**Maximum gap near the Fermi level, change in volume per atom and distance to the site's neighbours calculated for point defects in crystals that contain carbon**

Calculated values of the maximum gap near the Fermi level, change in volume per atom and distance to the site's neighbours for 15 point defects in crystals that contain carbon are summarized below. The calculations used r2SCAN as implemented in VASP.

<table>
<tr><th>crystal</th><th>crystal structure</th><th>defect</th><th>max. gap near the Fermi level (eV)</th><th>change in volume (%)</th><th>mean distance to neighbours (Å)</th></tr>
<tr><td>CaC2</td><td>C2/c</td><td>25% N</td><td>1.9</td><td>−6.0</td><td>1.218</td></tr>
<tr><td>CaMgC2O6</td><td>R-3</td><td>Ga-doped, cell of 40 atoms</td><td>5.2</td><td>2.8</td><td>1.758</td></tr>
<tr><td>Sr2SiCN4</td><td>C2/m</td><td>Sb-doped, cell of 32 atoms</td><td>1.1</td><td>0.8</td><td>1.899</td></tr>
<tr><td>SiC</td><td>wurtzite</td><td>12.5% N</td><td>2.6</td><td>−1.0</td><td>1.919</td></tr>
<tr><td>Si7SnC8</td><td>Pm</td><td>6.25% N</td><td>1.8</td><td>−0.6</td><td>1.920</td></tr>
<tr><td>Be2C</td><td>antifluorite</td><td>N-doped, cell of 24 atoms</td><td>0.8</td><td>−0.1</td><td>1.922</td></tr>
<tr><td>Ag2CO3</td><td>P2_1/m</td><td>Mg-doped, cell of 36 atoms</td><td>0.8</td><td>0.6</td><td>1.983</td></tr>
<tr><td>Cs2PtC2</td><td>P-3m1</td><td>Au-doped, cell of 30 atoms</td><td>1.1</td><td>1.0</td><td>1.987</td></tr>
<tr><td>Mg2C3</td><td>Pnnm</td><td>16.7% O</td><td>1.1</td><td>1.3</td><td>1.991</td></tr>
<tr><td>TiSi4C5</td><td>R3m</td><td>Al-doped, cell of 40 atoms</td><td>0.9</td><td>0.9</td><td>1.994</td></tr>
<tr><td>GeSiC2</td><td>P-4m2</td><td>Ga-doped, cell of 32 atoms</td><td>1.7</td><td>0.3</td><td>2.012</td></tr>
<tr><td>Si5SnC6</td><td>R3</td><td>5% Sb</td><td>2.6</td><td>2.1</td><td>2.089</td></tr>
<tr><td>ZrSiC2</td><td>P3m1</td><td>Ga-doped, cell of 32 atoms</td><td>1.2</td><td>1.4</td><td>2.109</td></tr>
<tr><td>GeC</td><td>P3m1</td><td>P-doped, cell of 30 atoms</td><td>1.9</td><td>3.9</td><td>2.256</td></tr>
<tr><td>Sc4C3</td><td>I-43d</td><td>As-doped, cell of 28 atoms</td><td>0.5</td><td>4.7</td><td>2.528</td></tr>
</table>

The largest distance to the site's neighbours in the table belongs to As-doped Sc4C3 (2.528 Å), and the smallest to CaC2 with 25% N (1.218 Å). Crystals with a larger change in volume per atom tend to have a larger distance to the site's neighbours as well, although the trend is not strict. Ga-doped CaMgC2O6 runs against this trend. Its change in volume per atom is larger than that of Ga-doped GeSiC2 (2.8 % against 0.3 %), yet its distance to the site's neighbours is smaller (1.758 Å against 2.012 Å).